# Outward shift of the neighbours, maximum shift of a host atom and maximum gap near the Fermi level for point defects in crystals that contain tantalum

Listed are 15 point defects in crystals that contain tantalum with their outward shift of the neighbours, maximum shift of a host atom and maximum gap near the Fermi level, all computed at the PBE level in VASP.

| crystal | crystal structure | defect | mean outward shift of neighbours (Å) | max. shift of a host atom (Å) | max. gap near the Fermi level (eV) |
|---|---|---|---|---|---|
| MgHfTa2O8 | P2 | Ta vacancy (site 1 of 2), cell of 23 atoms | 0.219 | 0.4 | 3.287 |
| TaInSi2O8 | I-4m2 | Si vacancy (site 2 of 2), cell of 35 atoms | 0.083 | 0.2 | 3.152 |
| Lu2TaNbO8 | P2 | Nb-on-Lu antisite (site 2 of 2), cell of 24 atoms | -0.034 | 0.2 | 3.063 |
| LaTaO4 | P2_1/c | O vacancy (site 4 of 4), cell of 23 atoms | 0.023 | 0.2 | 2.874 |
| LaYTa2O8 | P2 | Ta vacancy (site 2 of 2), cell of 23 atoms | 0.408 | 0.9 | 2.719 |
| TaNbO5 | Pmc2_1 | Nb-on-Ta antisite, cell of 28 atoms | -0.002 | 0.0 | 2.646 |
| LaTa2AlO8 | C2 | O vacancy (site 2 of 4), cell of 35 atoms | 0.040 | 0.9 | 2.472 |
| Ta2O5 | Pbam | O vacancy (site 2 of 3), cell of 27 atoms | 0.821 | 1.2 | 2.214 |
| KTaO3 | cubic perovskite | K vacancy, cell of 39 atoms | 0.024 | 0.0 | 2.173 |
| TaAsO5 | Pnma | O vacancy (site 1 of 4), cell of 27 atoms | -0.282 | 0.3 | 2.165 |
| TaSbO5 | C2/m | Ta-on-Sb antisite, cell of 28 atoms | 0.001 | 0.1 | 2.047 |
| TaInO4 | P2/c | O vacancy (next to 1 Ta), cell of 23 atoms | 0.253 | 0.6 | 1.958 |
| TiTaGaO6 | P4_2nm | Ga-on-Ti antisite, cell of 36 atoms | 0.034 | 0.1 | 1.936 |
| ScTaSi2O8 | I-4m2 | O vacancy (site 2 of 2), cell of 35 atoms | -0.212 | 0.2 | 1.862 |
| TaAlPb2O6 | P4/mmm | O vacancy (next to 2 Al), cell of 29 atoms | 0.244 | 0.2 | 1.220 |

Across these crystals, maximum shift of a host atom and maximum gap near the Fermi level vary without a clear connection. Of these crystals, the Ta vacancy in MgHfTa2O8 has the largest maximum gap near the Fermi level, at 3.287 eV, and the O vacancy in TaAlPb2O6 the smallest maximum gap near the Fermi level, at 1.220 eV.